Listed below are 8 crystals that contain aluminium with their longitudinal speed of sound, density and Poisson's ratio, all calculated in the unnamed code with r2SCAN.

```
crystal       structure  longitudinal speed of sound (km/s)  density (g/cm³)  Poisson's ratio
Li2ZnAl           F-43m                                 5.9             3.00             0.17
AlGaPN           P222_1                                 7.6             3.89             0.25
BaAl2       cubic Laves                                 4.6             4.12             0.20
BaCaAlRuO6        F-43m                                 7.6             5.73             0.25
AlInBiAs             Pm                                 3.8             5.88             0.28
AlGa2In3N6         P31m                                 6.5             6.20             0.30
NbAl5Pt2         I4/mmm                                 5.4             8.38             0.29
TiTaAlRh           P4mm                                 5.5             9.44             0.28
```

In most cases, a crystal with a higher Poisson's ratio also has a higher density. Compared with TiTaAlRh, AlGa2In3N6 has the higher Poisson's ratio (0.30 against 0.28) and still the lower density (6.20 g/cm³ against 9.44 g/cm³). The Poisson's ratio ranges from 0.17 for Li2ZnAl to 0.30 for AlGa2In3N6.